Calculated minimum direct gaps of 15 crystals that contain germanium. Method r2SCAN, program GPAW. Geometries come from a relaxation with PBE. Unlike the other columns, mean atomic mass follows directly from the formula.

```
crystal           minimum direct gap (eV)  mean atomic mass (u)
SiGe7 (P3m1)                        0.163                  67.1
Cr2MoGe6 (C222)                     0.323                  70.6
SiGe3 (P6_3mc)                      0.348                  61.5
V3GeTe5Se (Fmm2)                    0.526                  94.2
Zn2GeSnO6 (R3)                      1.727                  41.8
HfSiGeS6 (P2)                       1.824                  52.4
CsGeCl3 (R3m)                       2.410                  62.4
Zr3GeO8 (C2/m)                      2.633                  39.5
GeO2 (I4_1/amd)                     3.088                  34.9
SiGeO4 (Cmmm)                       3.421                  27.5
GeO2 (P3_121)                       3.931                  34.9
Ti2GeO6 (C222)                      4.147                  29.4
Si3GeO8 (P2/m)                      4.303                  23.7
SiGeO4 (P6_3)                       5.007                  27.5
Zr2GeO6 (C222)                      5.148                  39.0
```

Where mean atomic mass is higher, minimum direct gap is mostly smaller. Zr2GeO6 and SiGeO4 (Cmmm) go against this. Zr2GeO6 has the higher mean atomic mass (39.0 u against 27.5 u) but a larger minimum direct gap (5.148 eV against 3.421 eV). Similar mean atomic mass, different minimum direct gap: Zr3GeO8 has 39.5 u and 2.633 eV, Zr2GeO6 has 39.0 u and 5.148 eV. 9 crystals contain oxygen. Their mean minimum direct gap is 3.712 eV, that of the others 0.932 eV. Of all entries, Zr2GeO6 has the largest minimum direct gap and SiGe7 the smallest minimum direct gap, with 5.148 eV and 0.163 eV.